This table covers band gaps for 6 crystals of two elements. The numbers come from calculations. They were run in GPAW 26.7.0 with PBEsol+D3(BJ). A separate method was used for the structures. They were relaxed with LDA first. One column is not computed: the mean atomic mass. It is taken from the formula.

```
crystal             mean atomic mass (u)  band gap (eV)
SiO2 (Fd-3m)                        20.0            6.7
GeSn (zinc blende)                  95.7            0.0
SiO2 (Cc)                           20.0            6.4
GeO2 (Fd-3m)                        34.9            2.9
GeSn (wurtzite)                     95.7            0.0
GeSn (NiAs type)                    95.7            0.0
```

Split the table into two groups. The 3 crystals that contain tin have a mean band gap of 0.0 eV. The rest average 5.3 eV. Compare the band gap with the mean atomic mass. Crystals with a larger band gap mostly have a lower mean atomic mass. This is a tendency, not a rule.